**Crystals that contain zirconium: calculated Young's modulus, bulk modulus, mean nearest-neighbour distance and density**

What follows is a table of 8 crystals that contain zirconium together with their Young's modulus, bulk modulus, mean nearest-neighbour distance and density, each value calculated with PET-OMat-S in UPET.

| crystal | structure | Young's modulus (GPa) | bulk modulus (GPa) | mean nearest-neighbour distance (Å) | density (g/cm³) |
|---|---|---|---|---|---|
| ZrCr2MoN4 | P3m1 | 373.5 | 231.22 | 2.1229 | 7.2 |
| ZrSi7C8 | P3m1 | 324.2 | 192.16 | 1.9061 | 3.6 |
| ZrHfSi8C10 | Cm | 271.8 | 185.88 | 1.9179 | 4.4 |
| ZrNb2Ga9 | C2/m | 185.1 | 112.31 | 2.7138 | 7.5 |
| ZrCoSi2 | Pmn2_1 | 177.8 | 156.55 | 2.4503 | 6.0 |
| ZrPd5 | F-43m | 158.4 | 158.86 | 2.7477 | 10.4 |
| ZrRuSb | P31m | 144.4 | 136.48 | 2.7106 | 9.0 |
| ScZrMnCo | P4mm | 124.6 | 98.62 | 2.7340 | 6.5 |

The highest density in this set belongs to ZrPd5 (10.4 g/cm³), and the lowest density belongs to ZrSi7C8 (3.6 g/cm³). The two properties tend to move together: where the density is higher, the mean nearest-neighbour distance is usually larger too. A counterexample appears with ZrRuSb and ScZrMnCo: with 9.0 g/cm³ against 6.5 g/cm³, ZrRuSb has the higher density, and still its mean nearest-neighbour distance is smaller, at 2.7106 Å compared with 2.7340 Å.